The table lists lattice parameter a and minimum optical phonon frequency for 12 crystals with the rutile structure. All values were calculated with MACE-MPA-0 in MACE.

```json
[
  {"crystal": "SnSe2", "a (Å)": 6.41, "min. optical phonon at Γ (cm⁻¹)": -52.3},
  {"crystal": "RuSe2", "a (Å)": 5.64, "min. optical phonon at Γ (cm⁻¹)": 15.0},
  {"crystal": "RuS2", "a (Å)": 5.34, "min. optical phonon at Γ (cm⁻¹)": 58.9},
  {"crystal": "PbO2", "a (Å)": 5.10, "min. optical phonon at Γ (cm⁻¹)": 67.4},
  {"crystal": "TeO2", "a (Å)": 5.10, "min. optical phonon at Γ (cm⁻¹)": -305.7},
  {"crystal": "TaO2", "a (Å)": 4.97, "min. optical phonon at Γ (cm⁻¹)": 76.3},
  {"crystal": "ZrO2", "a (Å)": 4.93, "min. optical phonon at Γ (cm⁻¹)": 112.9},
  {"crystal": "NiF2", "a (Å)": 4.72, "min. optical phonon at Γ (cm⁻¹)": 26.1},
  {"crystal": "V2N", "a (Å)": 4.69, "min. optical phonon at Γ (cm⁻¹)": 32.0},
  {"crystal": "RuO2", "a (Å)": 4.60, "min. optical phonon at Γ (cm⁻¹)": 136.2},
  {"crystal": "IrO2", "a (Å)": 4.56, "min. optical phonon at Γ (cm⁻¹)": 132.3},
  {"crystal": "OsO2", "a (Å)": 4.53, "min. optical phonon at Γ (cm⁻¹)": 102.8}
]
```

SnSe2 has the largest lattice parameter a in the table, 6.41 Å. OsO2 has the smallest lattice parameter a, 4.53 Å. A larger lattice parameter a mostly goes with a lower minimum optical phonon frequency in this table.

An example that breaks the trend is PbO2, whose lattice parameter a of 5.10 Å is larger than the 4.72 Å of NiF2, but whose minimum optical phonon frequency of 67.4 cm⁻¹ is higher than the 26.1 cm⁻¹ of NiF2. The 7 crystals that contain oxygen have a mean lattice parameter a of 4.83 Å. The others have a mean lattice parameter a of 5.36 Å. For RuO2 4.60 Å, RuS2 5.34 Å, RuSe2 5.64 Å, only one element differs, going down its group. Each step raises the lattice parameter a.

Imaginary phonon frequencies are listed here as negative numbers. Any such entry shows that the structure is unstable in this form.